A table of band gaps for crystals of space group I-42d

Here we summarize TPSS calculations in VASP 6.6.1 of the band gaps for 6 crystals of space group I-42d. Structure relaxation had been done separately, with r2SCAN. The mean atomic mass is not a result of the calculations. It follows directly from the formula.

<table>
<tr><th>crystal</th><th>mean atomic mass (u)</th><th>band gap (eV)</th></tr>
<tr><td>AlAgS2</td><td>50</td><td>2.140</td></tr>
<tr><td>AgGaS2</td><td>60</td><td>1.236</td></tr>
<tr><td>GaAgSe2</td><td>84</td><td>0.523</td></tr>
<tr><td>GaCuS2</td><td>49</td><td>0.980</td></tr>
<tr><td>InAgS2</td><td>72</td><td>0.549</td></tr>
<tr><td>GaAgTe2</td><td>108</td><td>0.464</td></tr>
</table>

As a rule, the band gap is smaller where the mean atomic mass is higher, with some exceptions. One exception is AlAgS2, with a mean atomic mass of 50 u and a band gap of 2.140 eV, compared with GaCuS2, with a mean atomic mass of 49 u and a band gap of 0.980 eV. Its mean atomic mass is higher, but its band gap is larger. The band gap spans from 0.464 eV for GaAgTe2 to 2.140 eV for AlAgS2.